# Calculated density of states near the Fermi level, formation energy and net spin moment per atom for a set of crystals that contain manganese

The table lists the density of states near the Fermi level, formation energy and net spin moment per atom of 12 crystals that contain manganese, calculated at the PBE level with CP2K 2026.2.

```
crystal,structure,DOS within 0.2 eV of the Fermi level (states/eV per atom),formation energy (eV/atom),net moment per atom (μB)
Mn3GaN,Pm-3m,0.761,-0.31,0.645
Mn5Pd3Pt2,P2/m,0.344,-0.39,2.242
MnNiP,P-62m,0.653,-0.58,0.835
Rb2MnAuCl6,P-3m1,0.475,-1.27,0.401
MnCoP,P-62m,0.464,-0.61,1.023
MnAgP,P-62m,0.696,0.07,1.477
MnCu2SnS4,I-42m,0.114,-0.46,0.609
MnMoSi2,P2_1,0.677,-0.35,0.515
MnMoGe2,P2_1,0.521,-0.12,0.659
Mn2NiAuPb2,R3m,0.486,0.10,1.337
Mn2NiCuSb2,R3m,0.287,-0.11,1.478
Mg7Mn,Fm-3m,0.586,0.14,0.485
```

The net spin moment per atom ranges from 0.401 μB for Rb2MnAuCl6 to 2.242 μB for Mn5Pd3Pt2. A comparison of the net spin moment per atom with the density of states near the Fermi level yields no discernible pattern across this set. MnAgP and Mn2NiCuSb2 are almost identical in net spin moment per atom, with 1.477 μB and 1.478 μB, but differ markedly in density of states near the Fermi level: 0.696 states/eV per atom against 0.287 states/eV per atom.